**Calculated volume per atom and density of states near the Fermi level for crystals that contain platinum**

This entry records volume per atom and density of states near the Fermi level of 9 crystals that contain platinum. The values were calculated with PBE, using CP2K.

```json
[
  {"crystal": "ScPt3 (Cu3Au type)", "volume per atom (Å³)": 16.0, "DOS within 0.2 eV of the Fermi level (states/eV per atom)": 0.697},
  {"crystal": "PdPtTe2 (Pmmm)", "volume per atom (Å³)": 28.2, "DOS within 0.2 eV of the Fermi level (states/eV per atom)": 0.231},
  {"crystal": "MgPtSb (half-Heusler)", "volume per atom (Å³)": 21.8, "DOS within 0.2 eV of the Fermi level (states/eV per atom)": 0.427},
  {"crystal": "HfPt (Cmcm)", "volume per atom (Å³)": 18.8, "DOS within 0.2 eV of the Fermi level (states/eV per atom)": 0.467},
  {"crystal": "FePt (CsCl type)", "volume per atom (Å³)": 14.4, "DOS within 0.2 eV of the Fermi level (states/eV per atom)": 1.282},
  {"crystal": "Ga2Cd3Pt3 (Pmm2)", "volume per atom (Å³)": 18.8, "DOS within 0.2 eV of the Fermi level (states/eV per atom)": 0.342},
  {"crystal": "Pt2Ir2WMo3 (Pmm2)", "volume per atom (Å³)": 15.2, "DOS within 0.2 eV of the Fermi level (states/eV per atom)": 0.536},
  {"crystal": "GaPt2Sb (Pmn2_1)", "volume per atom (Å³)": 18.8, "DOS within 0.2 eV of the Fermi level (states/eV per atom)": 0.286},
  {"crystal": "PdPtGe2 (Pmn2_1)", "volume per atom (Å³)": 16.9, "DOS within 0.2 eV of the Fermi level (states/eV per atom)": 0.284}
]
```

Of the crystals listed, FePt had the highest density of states near the Fermi level, 1.282 states/eV per atom, and PdPtTe2 the lowest density of states near the Fermi level, 0.231 states/eV per atom. Where the volume per atom was larger, the density of states near the Fermi level was mostly lower. The comparison of MgPtSb with PdPtGe2 ran the other way. With 21.8 Å³ against 16.9 Å³, MgPtSb had the larger volume per atom, yet its density of states near the Fermi level of 0.427 states/eV per atom was higher than the 0.284 states/eV per atom of PdPtGe2.